# Numerical experiment: band gaps of crystals that contain germanium

In this experiment 7 crystals that contain germanium were calculated with r2SCANh in VASP 6.6.1, and their band gaps are set out below. No relaxation was performed at this stage. The structures had already been relaxed with r2SCAN. The column of mean atomic mass derives from the formula alone, not from the calculations.

```
crystal        structure  band gap (eV)  mean atomic mass (u)
Cu4Hg2GeSnSe8       Amm2          0.297                  92.4
Au2Ge           I4_1/amd          0.000                 155.5
Ge2PbS3             Immm          0.459                  74.8
ScGa11Ge6O30          P1          4.308                  36.0
Sc4Ga2Ge3O15          Cc          5.251                  32.4
Cu2HgGeTe4         I-42m          0.312                 113.8
Au4GePb            I-4m2          0.000                 178.0
```

The mean atomic mass and the band gap broadly run against each other: crystals whose mean atomic mass is higher mostly have a smaller band gap. Cu2HgGeTe4 and Cu4Hg2GeSnSe8 do not fit the pattern. With 113.8 u, Cu2HgGeTe4 has a higher mean atomic mass than Cu4Hg2GeSnSe8 with 92.4 u, yet the band gap of Cu2HgGeTe4 (0.312 eV) is larger than that of Cu4Hg2GeSnSe8 (0.297 eV).